Each row is one of 11 crystals that contain tantalum, and the columns give the formation energy and shear modulus. The numbers are calculated, using PET-OMAD-S as implemented in UPET.

| crystal | formation energy (eV/atom) | shear modulus (GPa) |
|---|---|---|
| TaV2N3 (R32) | -1.37 | 223 |
| TaNb3P4 (C2) | -1.08 | 97 |
| TaNbN2 (Pmc2_1) | -0.91 | 63 |
| TaW2N3 (R32) | -0.68 | 157 |
| TaNbC2 (P4/nmm) | -0.66 | 147 |
| Ta2Nb3P5 (R-3m) | -0.63 | 68 |
| TaW3N4 (Amm2) | -0.57 | 142 |
| TiTaRu2 (Heusler) | -0.54 | 77 |
| TaNb3C4 (P-6m2) | -0.43 | 77 |
| Ta5Nb (Cmmm) | 0.00 | 23 |
| TaNb3Bi4 (Pmm2) | 0.29 | 42 |

Of all the crystals here, TaNb3Bi4 has the highest formation energy, at 0.29 eV/atom, and TaV2N3 has the lowest, at -1.37 eV/atom. Roughly speaking, the crystals with the higher shear modulus are the ones with the lower formation energy, though there are exceptions. One pair that breaks the pattern is TaW3N4 and TaNbN2. The shear modulus of TaW3N4 is 142 GPa and that of TaNbN2 is 63 GPa, yet the formation energy of TaW3N4, -0.57 eV/atom, is higher than the -0.91 eV/atom of TaNbN2.